Below are 17 point defects in crystals that contain oxygen. For each, the table gives maximum atomic spin moment and maximum gap near the Fermi level, calculated with r2SCAN+rVV10 in the unnamed code. The structures were relaxed beforehand with r2SCAN, a different method.

| crystal | crystal structure | defect | max. spin moment of an atom (μB) | max. gap near the Fermi level (eV) |
|---|---|---|---|---|
| BiVO4 | I4_1/a | far pair of Cl dopants, cell of 24 atoms | 0.70 | 1.4 |
| Y2TaNbO8 | C2 | Br-doped, cell of 24 atoms | 0.36 | 3.0 |
| ZnCr2O4 | I4_1/amd | P-doped, cell of 28 atoms | 2.45 | 0.9 |
| LiNbO3 | R3c | Y-doped, cell of 40 atoms | 0.74 | 2.5 |
| K2BrClO6 | R3m | Cl vacancy, cell of 69 atoms | 0.30 | 2.1 |
| ZnAl3GaCdO8 | R3m | Al vacancy, cell of 27 atoms | 0.54 | 2.6 |
| CrPb2O5 | C2/m | Cr-on-Pb antisite (5-fold site), cell of 32 atoms | 2.36 | 0.8 |
| Li2CuWMoO8 | P1 | Li vacancy (site 2 of 2), cell of 25 atoms | 0.93 | 1.2 |
| Na7Al3O8 | P-1 | Al vacancy (site 1 of 3), cell of 35 atoms | 0.85 | 1.9 |
| CaV2O5 | Pmmn | Fe-doped, cell of 32 atoms | 3.74 | 0.3 |
| Ca2NbBiO6 | Amm2 | La-doped, cell of 40 atoms | 0.08 | 1.3 |
| ZrHf3O8 | P-42m | Y-doped, cell of 48 atoms | 0.04 | 4.8 |
| Ba2I2O | Ibam | P-doped, cell of 50 atoms | 0.55 | 1.0 |
| Ba2CoO4 | Pnma | Fe-doped, cell of 28 atoms | 2.91 | 0.4 |
| BiFeO3 | R3c | Bi vacancy, cell of 39 atoms | 3.73 | 0.5 |
| Sc3GaO6 | R-3 | Sc vacancy (site 2 of 2), cell of 39 atoms | 0.68 | 3.8 |
| Mg2ZnHgO4 | Amm2 | Zn vacancy, cell of 31 atoms | 0.34 | 1.2 |

Maximum atomic spin moment spans from 0.04 μB for Y-doped ZrHf3O8 to 3.74 μB for Fe-doped CaV2O5. So Fe-doped CaV2O5 has the largest maximum atomic spin moment and Y-doped ZrHf3O8 the smallest maximum atomic spin moment. Crystals with a larger maximum atomic spin moment mostly have a smaller maximum gap near the Fermi level. The trend is not strict. One exception is the Sc vacancy in Sc3GaO6 compared with La-doped Ca2NbBiO6. The maximum atomic spin moment of the Sc vacancy in Sc3GaO6 is larger (0.68 μB against 0.08 μB). Its maximum gap near the Fermi level, 3.8 eV, is still larger than the 1.3 eV of La-doped Ca2NbBiO6.